Mean nearest-neighbour distance, density and band gap of selected crystals of space group I-4m2

The table below lists mean nearest-neighbour distance, density and band gap for 16 crystals of space group I-4m2, calculated with PBEsol in Quantum ESPRESSO.

| crystal | mean nearest-neighbour distance (Å) | density (g/cm³) | band gap (eV) |
|---|---|---|---|
| Al3SbP2 | 2.4337 | 3.2 | 0.9 |
| Sc2Al4GaBN8 | 1.8387 | 3.7 | 2.5 |
| In3SbP2 | 2.6066 | 5.2 | 0.0 |
| SiGe9 | 2.4399 | 5.0 | 0.2 |
| ZnCd2S3 | 2.4303 | 4.7 | 1.2 |
| Mg2BiSbN4 | 2.2893 | 7.3 | 0.0 |
| B5SbAs2P2 | 2.0423 | 4.7 | 0.3 |
| Ga3SbP2 | 2.4217 | 4.8 | 0.5 |
| Y2AsPSe8 | 2.4087 | 4.6 | 0.0 |
| Sc3Ti2N3O4 | 1.9710 | 4.2 | 0.4 |
| ScNbO4 | 1.9847 | 4.3 | 2.1 |
| WSi2C3 | 1.9176 | 6.8 | 0.0 |
| Al2GaBiAs2 | 2.5216 | 5.2 | 0.2 |
| LiTaNbInN4 | 2.1740 | 8.9 | 0.0 |
| MnTe | 2.6697 | 5.2 | 1.1 |
| TiMoC | 2.0317 | 6.8 | 0.0 |

Mean nearest-neighbour distance ranges from 1.8387 Å for Sc2Al4GaBN8 to 2.6697 Å for MnTe. In this set, mean nearest-neighbour distance does not follow density in any clear way. For Al3SbP2 2.4337 Å, Ga3SbP2 2.4217 Å, In3SbP2 2.6066 Å, where one element moves down its group, mean nearest-neighbour distance changes direction along the way.

With PBEsol, band gaps are usually smaller than the measured values.